Calculated net spin moments per atom of crystals that contain chromium

Calculations with r2SCAN, carried out in VASP 6.6.1, provide the net spin moments per atom of the 9 crystals that contain chromium listed in the table below. The crystal structures used in these calculations had previously been relaxed with PBE+U. The mean atomic mass requires no calculation. It is obtained from the formula of each crystal.

| crystal | structure | net moment per atom (μB) | mean atomic mass (u) |
|---|---|---|---|
| CrTlAgO3 | Pnma | 0.4 | 68.71 |
| LiCrTlF6 | P-3 | 0.0 | 41.92 |
| CaLaCr2O6 | Pc | 0.1 | 37.90 |
| Ca4Cr6MoO16 | Fmm2 | 0.0 | 30.53 |
| Ti2CrNiO6 | R3 | 0.2 | 30.24 |
| Cr2FeO5 | Amm2 | 0.6 | 29.98 |
| K2CrNiF7 | Imma | 0.5 | 29.26 |
| NaCaCrF6 | P-31c | 0.3 | 25.45 |
| MgCr2F10 | C2 | 0.0 | 24.48 |

Although the mean atomic mass of Ca4Cr6MoO16 (30.53 u) is close to that of Cr2FeO5 (29.98 u), the two differ markedly in net spin moment per atom, with 0.0 μB and 0.6 μB. Within this table, the mean atomic mass and the net spin moment per atom show no clear relation to each other.

Whether each of these crystals can actually be prepared is not determined by calculations of this type, and several exist only on paper.